## Calculated density of states near the Fermi level and volume per atom of crystals of four elements

All values in the table were calculated with PBEsol in Quantum ESPRESSO and give the density of states near the Fermi level and volume per atom of 15 crystals of four elements.

| crystal | DOS within 0.2 eV of the Fermi level (states/eV per atom) | volume per atom (Å³) |
|---|---|---|
| Ga2InSbP2 (Imm2) | 0.02 | 24.2 |
| Cd2Ge2I3N3 (R3) | 0.23 | 23.3 |
| HfTiWSi6 (P2) | 0.25 | 14.2 |
| KLaNb2O6 (P4/mmm) | 0.27 | 12.9 |
| Zr2HfCN2 (Imm2) | 0.28 | 12.0 |
| CoNi2PdGe4 (Pm) | 0.31 | 13.6 |
| HgGeTeSe (P4/mmm) | 0.32 | 24.6 |
| Zr2Hf2TiN5 (Immm) | 0.33 | 11.2 |
| La3Ni2B2N3 (I4/mmm) | 0.38 | 13.7 |
| W2MoSi3C3 (I4mm) | 0.38 | 11.3 |
| Sr2InTlCd4 (R-3m) | 0.39 | 25.5 |
| PtPbTeSe (P4/mmm) | 0.41 | 23.9 |
| BaHfTi2O6 (I-42m) | 0.45 | 11.8 |
| TiRuWC (P6_3mc) | 0.64 | 12.4 |
| Ti6AlBSb (P-6) | 0.64 | 15.7 |

In this set, the density of states near the Fermi level does not follow the volume per atom in any clear way. With almost equal volume per atom (24.2 Å³ vs. 24.6 Å³), Ga2InSbP2 and HgGeTeSe still differ clearly in density of states near the Fermi level (0.02 states/eV per atom vs. 0.32 states/eV per atom).